## A look at density, volume per atom and formation energy across crystals that contain cobalt

Below you'll find the density, volume per atom and formation energy of 8 crystals that contain cobalt. Everything was calculated in UPET 0.3.1 at the PET-OMat-S level. Just to be clear, the mean atomic mass comes from the formula, not from the calculations.

```
crystal	density (g/cm³)	volume per atom (Å³)	formation energy (eV/atom)	mean atomic mass (u)
Co2Ni5Pt (I4/mmm)	10.9	11.5	-0.01	76
Co6WMo (P4/mmm)	11.4	11.5	-0.03	79
Co8PN (P-42m)	7.3	11.7	0.25	52
Co3Si2 (P-6m2)	6.5	11.9	-0.32	47
CoRu3Mo3 (R3m)	10.8	14.3	0.17	93
CoIrRuSi6 (Imm2)	6.7	14.3	-0.43	58
CoSi (zinc blende)	4.4	16.4	0.37	44
YGa5Co (P4/mmm)	6.7	17.5	-0.45	71
```

Crystals with a larger volume per atom mostly have a lower density. One exception is CoRu3Mo3 against Co3Si2: CoRu3Mo3 has the larger volume per atom (14.3 Å³ versus 11.9 Å³), but its density is higher, 10.8 g/cm³ versus 6.5 g/cm³. Compare the mean atomic masses: 93 u for CoRu3Mo3 and 47 u for Co3Si2. That difference is the whole story of why CoRu3Mo3 is denser, even with its larger volume per atom. If you only looked at volume per atom, you'd call Co6WMo (11.5 Å³) and Co8PN (11.7 Å³) alike. Their density of 11.4 g/cm³ and 7.3 g/cm³ says otherwise.